Listed here are 8 crystals that contain cadmium with their longitudinal speed of sound, volume per atom, c-axis lattice thermal conductivity at 300 K and shear modulus, each obtained from a PET-OMAD-S calculation in UPET 0.3.1.

| crystal | longitudinal speed of sound (km/s) | volume per atom (Å³) | c-axis lattice thermal conductivity at 300 K (W/(m K)) | shear modulus (GPa) |
|---|---|---|---|---|
| CaCdF4 (P4/mmm) | 5.469 | 13.172 | 3.28 | 33.99 |
| Zn3CdSeS3 (P3m1) | 4.650 | 21.250 | 7.70 | 26.66 |
| MgCdSeS (P3m1) | 4.215 | 25.352 | 7.32 | 14.23 |
| InCd2AgSe4 (I-42m) | 3.530 | 27.720 | 3.15 | 15.00 |
| Mg2Zn2CdTe5 (I-4m2) | 3.513 | 31.296 | 3.86 | 15.60 |
| CdTe (wurtzite) | 3.156 | 34.269 | 5.70 | 13.06 |
| Mg2Cd2HgTe5 (R3m) | 3.099 | 33.945 | 1.16 | 10.64 |
| KLiCdTe2 (I-4m2) | 2.558 | 30.078 | 0.44 | 7.70 |

As a rule, a higher shear modulus goes along with a higher longitudinal speed of sound in this table. The trend does not hold for Mg2Zn2CdTe5 and MgCdSeS. Although Mg2Zn2CdTe5 has the higher shear modulus (15.60 GPa against 14.23 GPa), its longitudinal speed of sound is lower: 3.513 km/s against 4.215 km/s. Averaged over the 4 crystals that contain tellurium, the longitudinal speed of sound is 3.082 km/s, compared with 4.466 km/s for all others. At 5.469 km/s, the longitudinal speed of sound of CaCdF4 is the highest in the set, while KLiCdTe2 comes lowest with 2.558 km/s.